# Crystals of space group P-4m2 that contain bromine: band gap and lattice parameter a

The band gap and lattice parameter a shown here were obtained from PBE+D3(BJ) calculations in VASP 6.6.1 for 8 crystals of space group P-4m2 that contain bromine. No calculation was needed for the mean atomic mass, as it was obtained from the formula of each crystal.

| crystal | band gap (eV) | mean atomic mass (u) | a (Å) |
|---|---|---|---|
| LiCuBr2 | 1.84 | 57.57 | 4.127 |
| CuIBr | 0.00 | 90.12 | 3.805 |
| CuAuBr2 | 0.28 | 105.08 | 3.851 |
| CdHgBr4 | 1.70 | 105.44 | 4.174 |
| CuHgBr2 | 0.00 | 105.99 | 3.992 |
| CdIBr | 1.85 | 106.40 | 4.292 |
| CdHgI2Br2 | 1.22 | 121.10 | 4.315 |
| HgIBr | 0.86 | 135.80 | 4.334 |

The largest lattice parameter a in the table was found for HgIBr, at 4.334 Å, while the smallest lattice parameter a was that of CuIBr, at 3.805 Å. Crystals with a larger lattice parameter a tended to have a higher mean atomic mass as well.

The trend was broken by LiCuBr2 and CuAuBr2: although the lattice parameter a of LiCuBr2 (4.127 Å) was larger than that of CuAuBr2 (3.851 Å), its mean atomic mass (57.57 u) was lower than that of CuAuBr2 (105.08 u). The mean lattice parameter a was 3.944 Å for the 4 crystals that contain copper and 4.279 Å for the remaining ones.